The table lists band gap, effective electron mass and effective hole mass for 9 crystals that contain caesium, calculated with r2SCAN in the unnamed code. The mean atomic mass follows directly from the composition and is not a calculation result.

```
crystal       structure  band gap (eV)  mean atomic mass (u)  electron mass (mₑ)  hole mass (mₑ)
CsPbI2Br         P4/mmm            1.7                134.76                 0.2           0.159
Cs3Bi             Fm-3m            0.8                151.93                 0.2           0.779
Cs3As             Fm-3m            1.2                118.41                 0.3           0.850
CsSnP            P4/nmm            0.8                 94.20                 1.2           1.114
Cs2Ag2SiGeO6         C2            2.0                 56.52                 0.4           1.225
Cs4CdAsP            R3m            0.9                107.14                 0.3           1.354
CsLaZrHfO6         Amm2            3.6                 63.75                 0.7           1.431
CsNbWO6            Imma            3.1                 56.18                 0.8           1.584
CsRbO2             Imm2            2.2                 62.59                 0.6           1.969
```

Effective electron mass and mean atomic mass tend to move in opposite directions here. Crystals with a larger effective electron mass mostly show a lower mean atomic mass. The tendency does not hold for CsSnP compared with Cs2Ag2SiGeO6. With effective electron mass values of 1.2 mₑ and 0.4 mₑ, their mean atomic masses are 94.20 u and 56.52 u, so the mean atomic mass of CsSnP is higher.